The table lists the band gap, ionisation energy and electron affinity of 11 films that contain nitrogen, calculated with PBE in SIESTA 5.4.2. Before these calculations, the crystal structures were relaxed with PBEsol.

| crystal | crystal structure | film | band gap (eV) | ionisation energy (eV) | electron affinity (eV) |
|---|---|---|---|---|---|
| YSc2In3N6(100) | – | 10 Å, Y at the surface | 0.3 | 3.224 | 2.898 |
| InN(10-10) | wurtzite | 9.2 Å | 0.5 | 4.987 | 4.529 |
| YAlInN3(11-20) | P3m1 | 8.1 Å | 0.9 | 3.654 | 2.791 |
| YSc2InN4(100) | I-4m2 | 6.9 Å | 0.9 | 3.441 | 2.542 |
| Sc3InN4(11-20) | R-3m | 6.4 Å | 1.0 | 3.674 | 2.712 |
| GaInN2(010) | Pmc2_1 | 5.8 Å | 1.0 | 5.012 | 3.964 |
| Sc2GaN3(10-10) | P-3m1 | 10.8 Å | 1.1 | 4.065 | 3.003 |
| Sc3Ga2N5(001) | C2/m | 19.7 Å | 1.1 | 5.092 | 4.000 |
| InAlN2(11-20) | P3m1 | 6.6 Å | 1.3 | 5.325 | 4.052 |
| La4H3N3(100) | P2/m | 6.0 Å | 1.6 | 3.632 | 2.007 |
| BN(110) | zinc blende | 5.1 Å | 2.5 | 6.499 | 3.969 |

The electron affinity ranges from 2.007 eV for La4H3N3(100) to 4.529 eV for InN(10-10). When we move to crystals whose ionisation energy is higher, the electron affinity mostly becomes larger too.

BN(110) runs against this tendency: its ionisation energy is higher than that of InN(10-10) (6.499 eV against 4.987 eV), yet its electron affinity is smaller (3.969 eV against 4.529 eV). On average, the electron affinity is 2.744 eV for the 3 crystals that contain yttrium and 3.530 eV for the rest.